Results for films that contain aluminium: electron affinity and minimum direct gap

Below are the electron affinity and minimum direct gap of 15 films that contain aluminium. All values come from calculations with HSE06@PBE in GPAW 26.7.0. All crystal structures had first been relaxed with PBEsol, and the calculations start from these.

```
crystal,crystal structure,film,electron affinity (eV),minimum direct gap (eV)
NbAlO4(100),C2/m,11.6 Å,3.556,5.45
TaAlO4(001),P2/c,9.8 Å,3.146,4.87
GaAlN2(11-20),R3m,6.3 Å,3.352,3.42
AlBN2(11-20),P3m1,4.3 Å,2.650,3.23
AlN(11-20),P6_3/mmc,9.9 Å,2.288,3.22
GaAl3N4(010),Cm,4.7 Å,3.224,3.07
AlP(11-20),wurtzite,11.6 Å,3.686,2.56
AlGaInP3(11-20),P3m1,7.9 Å,3.878,2.32
Al2Ga2P3Cl3(100),–,"10 Å, P at the surface",3.894,2.30
AlGa3In2As6(10-10),P31m,6.1 Å,4.160,1.86
AlInSe3(11-20),R3c,10.0 Å,4.704,1.64
AlBPN(11-20),R3m,4.7 Å,4.319,1.39
AlGa2As2P(100),I-4m2,5.9 Å,4.756,1.33
Al2GaInP4(010),Cm,5.9 Å,4.763,1.21
AlInTeC(11-20),R3m,5.8 Å,4.146,1.13
```

The largest minimum direct gap belongs to NbAlO4(100), at 5.45 eV. The smallest minimum direct gap belongs to AlInTeC(11-20), at 1.13 eV. There is a general trend in the table. When the electron affinity is larger, the minimum direct gap is in most cases smaller. Not every pair follows the tendency. NbAlO4(100) has the larger electron affinity (3.556 eV, compared with 2.288 eV for AlN(11-20)), yet its minimum direct gap is larger (5.45 eV, compared with 3.22 eV). AlInSe3(11-20) and AlInTeC(11-20) also go against the tendency. The electron affinity of AlInSe3(11-20) is larger, 4.704 eV compared with 4.146 eV, but its minimum direct gap is larger, with 1.64 eV against 1.13 eV for AlInTeC(11-20). Averaged over the 5 crystals that contain indium, the minimum direct gap comes to 1.63 eV, compared with 3.08 eV for the rest.